**The surface energy, mean nearest-neighbour distance, minimum direct gap and ionisation energy of films that contain sodium**

The table below lists the surface energy, mean nearest-neighbour distance, minimum direct gap and ionisation energy of 10 films that contain sodium, which we calculate with r2SCAN in GPAW 26.7.0.

```
crystal        crystal structure    film  surface energy (J/m²)  mean nearest-neighbour distance (Å)  minimum direct gap (eV)  ionisation energy (eV)
NaBF4(001)                  Cmcm   6.9 Å                  0.176                               1.5444                     9.02                    9.69
NaBiF4(11-20)               R-3m   4.0 Å                  0.262                               2.1907                     5.12                    6.95
NaBr(110)              rock salt   8.4 Å                  0.318                               2.8740                     4.46                    6.32
Na2TeO3(100)                Pma2  10.6 Å                  0.396                               2.0334                     3.72                    4.17
Na4SeS(101)               P4/mmm  11.5 Å                  0.278                               2.8393                     2.77                    4.15
NaBeAs(11-20)           P6_3/mmc   9.6 Å                  0.914                               2.3872                     1.97                    4.77
Na3Sb(0001)             P6_3/mmc   4.8 Å                  0.305                               3.0458                     0.99                    2.80
Na3Bi(0001)             P6_3/mmc  14.4 Å                  0.277                               3.1562                     0.47                    2.85
NaAlSi(100)               P4/nmm   8.2 Å                  0.692                               2.6951                     0.34                    3.40
NaAlGe(100)               P4/nmm  12.4 Å                  0.611                               2.7392                     0.18                    3.34
```

The mean nearest-neighbour distance ranges from 1.5444 Å for NaBF4(001) to 3.1562 Å for Na3Bi(0001). On the whole, the ionisation energy falls as the mean nearest-neighbour distance rises, with some exceptions. NaBr(110) and NaAlSi(100) go against this tendency: NaBr(110) has the larger mean nearest-neighbour distance (2.8740 Å against 2.6951 Å), yet its ionisation energy is higher (6.32 eV against 3.40 eV).